Crystals that contain arsenic compared by maximum zone-centre phonon frequency without LO shift and volume per atom

The maximum zone-centre phonon frequency without LO shift and volume per atom of 10 crystals that contain arsenic were calculated with PET-MAD-S 1.6, using UPET, and are collected in the table.

| crystal | structure | max. phonon at Γ, no LO shift (cm⁻¹) | volume per atom (Å³) |
|---|---|---|---|
| AlIn2AsN4 | I-42m | 642 | 13.96 |
| B4Sb2AsP | P-42m | 738 | 15.18 |
| B2SbAs | P3m1 | 692 | 15.87 |
| NaAsNCl | R3m | 486 | 16.08 |
| GaAl3As4 | Amm2 | 379 | 22.90 |
| InBBiAs | R3m | 592 | 24.56 |
| Al3SbAs4 | P-43m | 332 | 25.28 |
| Al6Sb3As2P | Pm | 391 | 25.64 |
| KSn2AsBr2 | P-6m2 | 189 | 31.01 |
| CsSnAs | P6_3mc | 188 | 36.13 |

B4Sb2AsP has the highest maximum zone-centre phonon frequency without LO shift in the table (738 cm⁻¹) and CsSnAs the lowest (188 cm⁻¹). Crystals with a higher maximum zone-centre phonon frequency without LO shift mostly have a smaller volume per atom. Compare B4Sb2AsP with AlIn2AsN4: the maximum zone-centre phonon frequency without LO shift is 738 cm⁻¹ and 642 cm⁻¹ respectively, so B4Sb2AsP has the higher maximum zone-centre phonon frequency without LO shift, yet its volume per atom is larger (15.18 Å³ against 13.96 Å³). Splitting the table, the 3 crystals that contain boron average 674 cm⁻¹ in maximum zone-centre phonon frequency without LO shift, while the others average 372 cm⁻¹.